### Defect formation energy and maximum gap near the Fermi level of cadmium vacancies

The table lists the defect formation energy and maximum gap near the Fermi level of 10 cadmium vacancies. All values were calculated with PBE in SIESTA 5.4.2.

| crystal | crystal structure | defect | defect formation energy (eV) | max. gap near the Fermi level (eV) |
|---|---|---|---|---|
| Ga2CdO4 | spinel | Cd vacancy, cell of 27 atoms | 5.4 | 1.26 |
| ZrHfCd2O6 | R3 | Cd vacancy (site 1 of 2), cell of 29 atoms | 4.6 | 2.23 |
| MgCdS2 | P3m1 | Cd vacancy, cell of 35 atoms | 4.2 | 2.00 |
| ZnCd3S4 | P3m1 | Cd vacancy (site 2 of 3), cell of 31 atoms | 3.9 | 1.49 |
| CdHgSeS | P3m1 | Cd vacancy, cell of 35 atoms | 3.1 | 0.35 |
| MgCd4Te4S | Cm | Cd vacancy (site 4 of 4), cell of 29 atoms | 2.7 | 0.94 |
| Mg2ZnCdTe4 | P3m1 | Cd vacancy, cell of 31 atoms | 2.4 | 1.32 |
| ZnCd4Te3S2 | R3m | Cd vacancy (next to 1 S and 3 Te), cell of 29 atoms | 2.1 | 0.31 |
| Cd4Te2SeS | P3m1 | Cd vacancy (next to 4 Te), cell of 31 atoms | 2.0 | 0.35 |
| CdF2 | – | Cd vacancy, sheet, cell of 35 atoms | 1.6 | 4.02 |

The largest maximum gap near the Fermi level belongs to the Cd vacancy in CdF2, at 4.02 eV. The smallest maximum gap near the Fermi level belongs to the Cd vacancy in ZnCd4Te3S2, at 0.31 eV. Sorting by defect formation energy gives no clear order in the maximum gap near the Fermi level. Crystals that contain sulfur: 6 entries, mean maximum gap near the Fermi level 0.91 eV. All others: mean maximum gap near the Fermi level 2.21 eV.